# A table of lattice parameter c, density and band gap for crystals of space group Pc that contain arsenic

The table lists the lattice parameter c, density and band gap of 9 crystals of space group Pc that contain arsenic, calculated with PBE in GPAW 26.7.0.

\begin{tabular}{lrrr}
\hline
crystal & c (Å) & density (g/cm³) & band gap (eV) \\
\hline
Ta2AsP & 6.2645 & 11.58 & 0.0 \\
TaNbAsP & 6.2615 & 9.39 & 0.0 \\
Nb2AsP & 6.2704 & 7.20 & 0.0 \\
Fe2SbAsS2 & 5.9160 & 6.57 & 0.6 \\
Ga4As3P & 6.9870 & 4.77 & 0.4 \\
Al3Ga3Sb4As2 & 7.3980 & 4.59 & 0.0 \\
AlGaSbAs & 7.3114 & 4.55 & 0.2 \\
ScAlGa2As4 & 7.1294 & 4.22 & 0.7 \\
Al4As3P & 6.9498 & 3.30 & 1.5 \\
\hline
\end{tabular}

The density broadly decreases as the band gap increases across the table. Compared with Al3Ga3Sb4As2, Fe2SbAsS2 has a larger band gap (0.6 eV against 0.0 eV) but a higher density (6.57 g/cm³ against 4.59 g/cm³), contrary to the trend.

PBE usually gives band gaps below the measured values. Because PBE usually overestimates volumes slightly, the resulting densities are slightly low. Whether every crystal listed here can actually be made is not settled by such calculations, and some are known only on paper.